We calculate the minimum direct gaps of 11 crystals of space group Cm with r2SCAN, using VASP 6.6.1, and collect the results in the table below. You start from structures that were already relaxed with LDA. Unlike the other columns, the mean atomic mass comes from the chemical formula, not from a calculation.

```
crystal	mean atomic mass (u)	minimum direct gap (eV)
AlGa5AsP5	50.4	1.26
Y2HfSiO7	45.1	5.48
AlB5N6	13.8	6.16
TiZnMoO6	33.9	2.34
In2Cd3SiO8	51.6	0.67
Ge4SN4O	39.5	3.30
Al2Cd3SiO8	39.1	1.64
Ga2Cd3SiO8	45.2	1.27
ZnPb2SeS2	103.8	1.39
In2Cd3GeO8	54.8	1.08
Cd6TeSe2S3	88.0	0.90
```

The minimum direct gap ranges from 0.67 eV for In2Cd3SiO8 up to 6.16 eV for AlB5N6. The mean atomic mass and the minimum direct gap mostly move in opposite directions: where the mean atomic mass is higher, the minimum direct gap is usually smaller. The tendency breaks for ZnPb2SeS2 and In2Cd3SiO8. With 103.8 u against 51.6 u, the mean atomic mass of ZnPb2SeS2 is higher, yet its minimum direct gap (1.39 eV) is larger than that of In2Cd3SiO8 (0.67 eV).